Every value in the table below is a calculated one: VASP 6.6.1 was used with mBJ to obtain the extinction coefficient at 193 nm and minimum direct gap of 13 crystals that contain oxygen. Keep in mind that a different method, HSE06, was used to relax the crystal structures before these calculations were done.

```
crystal,structure,extinction coefficient at 193 nm,minimum direct gap (eV)
GeCO4,I-4,0.000,7.961
SiGeO4,I-4,0.000,7.788
MgSiO3,R-3,0.000,8.312
Mg5ZnO6,P-6m2,0.148,4.630
Mg5HgO6,P-6m2,0.208,0.896
SrSnO3,I4/mcm,0.215,3.511
LaAlO3,cubic perovskite,0.384,4.241
Ta2O5,C2/m,0.518,4.724
Rb2KNb3O9,P3m1,0.880,3.630
LaYO3,cubic perovskite,1.317,1.895
GeSiO3,cubic perovskite,1.593,3.317
GeSnO3,cubic perovskite,1.954,3.231
TiGeO3,cubic perovskite,2.272,2.709
```

If you sort the table by minimum direct gap, you will find that a larger minimum direct gap generally means a lower extinction coefficient at 193 nm. Look at Rb2KNb3O9 and Mg5HgO6 to see that the rule is not strict: Rb2KNb3O9 has a larger minimum direct gap (3.630 eV against 0.896 eV), but a higher extinction coefficient at 193 nm (0.880 against 0.208).

We see a further exception when Ta2O5 is compared with SrSnO3. Here Ta2O5 has the larger minimum direct gap, 4.724 eV against 3.511 eV for SrSnO3. Its extinction coefficient at 193 nm, however, is higher: 0.518 for Ta2O5 and 0.215 for SrSnO3. Of all the crystals in the table, MgSiO3 has the largest minimum direct gap, at 8.312 eV, and Mg5HgO6 the smallest minimum direct gap, at 0.896 eV. If we separate out the 3 crystals that contain silicon, their minimum direct gap averages 6.472 eV, against 3.743 eV for the others.